In what follows, 10 crystals that contain oxygen are compared by their effective electron mass and band gap, all calculated with PBE in VASP 6.6.1.

| crystal | structure | electron mass (mₑ) | band gap (eV) |
|---|---|---|---|
| SrScTaZnO6 | F-43m | 1.27 | 0.71 |
| MoS3O12 | R-3 | 1.25 | 1.16 |
| Mg2ZnCdSn4O12 | Pm | 0.21 | 1.37 |
| SnO2 | I4/m | 0.30 | 1.67 |
| SrZrTiPbO6 | F-43m | 0.68 | 2.46 |
| Si3SnO8 | P2/m | 0.39 | 2.72 |
| CsLaZrHfO6 | Amm2 | 0.81 | 3.13 |
| BaZr2PbO6 | Cmmm | 0.61 | 3.27 |
| Ge2CO6 | C2 | 0.54 | 3.49 |
| Zr3SiGe2O12 | P2 | 0.73 | 4.50 |

Between Mg2ZnCdSn4O12 and SrScTaZnO6 lies the full spread in effective electron mass, from 0.21 mₑ to 1.27 mₑ. Here the effective electron mass and the band gap appear to vary independently of each other. Splitting the table, the 3 crystals that contain tin average 0.30 mₑ in effective electron mass, and the rest 0.84 mₑ.